Using CP2K, the maximum atomic spin moment and maximum gap near the Fermi level were calculated at the PBE level for 19 point defects in crystals that contain gallium, and the values are summarised in the following table. The crystal structures used in these calculations had previously been relaxed with PBEsol.

```
crystal     crystal structure                                                                                            defect  max. spin moment of an atom (μB)  max. gap near the Fermi level (eV)
Al2Ga3InN6               P3m1                                                                        Mn-doped, cell of 36 atoms                             3.755                               0.325
Al3GaAs2P2                 Cm                                                                        Ti-doped, cell of 32 atoms                             1.028                               0.913
GaBO3                    R-3c                                                                       B vacancy, cell of 39 atoms                             0.883                               2.920
Ga4SiSnO10               Amm2                                                                                             10% N                             0.881                               0.685
GaInO3                     Cm                                                        In vacancy (4-fold site), cell of 29 atoms                             0.870                               0.837
GaInN2                   P3m1                                                        Ga vacancy (site 2 of 2), cell of 31 atoms                             0.805                               0.208
La2AlGaO6                I4/m                                                                        Zr-doped, cell of 40 atoms                             0.793                               3.010
ScAl2GaO6                  R3                                                                        Sn-doped, cell of 40 atoms                             0.698                               2.872
Al5GaN6                  P31m                                                                  N interstitial, cell of 37 atoms                             0.676                               1.655
YAl4GaN6                   Cm                                                                  N interstitial, cell of 37 atoms                             0.609                               0.948
Sc2AlGaO6                  R3                                                                        Sn-doped, cell of 40 atoms                             0.588                               3.075
YAlGaInO6                  R3                                                                        Sn-doped, cell of 40 atoms                             0.559                               1.975
Sc2GaInO6                  R3                                                                      Ga vacancy, cell of 39 atoms                             0.536                               3.146
Al2GaInN4               P-42m                                                                         C-doped, cell of 32 atoms                             0.524                               1.174
GaS                         –                                                               Ga vacancy, sheet, cell of 35 atoms                             0.288                               2.028
ScAl2GaN4                  Pm  N vacancy (next to 1 Al, 1 Ga and 2 Sc), +3% biaxial strain in the (010) plane, cell of 31 atoms                             0.277                               1.254
Sc2Al3GaN6                 Cm                                         N vacancy (next to 1 Al, 1 Ga and 2 Sc), cell of 35 atoms                             0.260                               1.346
ScAlGaN3                 I4mm                                 Hg-doped, −2% biaxial strain in the (001) plane, cell of 30 atoms                             0.167                               0.739
AlGa4InP6                  Cm                                                  Ga-on-P antisite (site 2 of 6), cell of 24 atoms                             0.000                               0.425
```

Of the crystals considered, Mn-doped Al2Ga3InN6 has the largest maximum atomic spin moment, at 3.755 μB, whereas the Ga-on-P antisite in AlGa4InP6, at 0.000 μB, has the smallest. For the crystals in the table, the maximum atomic spin moment and the maximum gap near the Fermi level appear to be unrelated.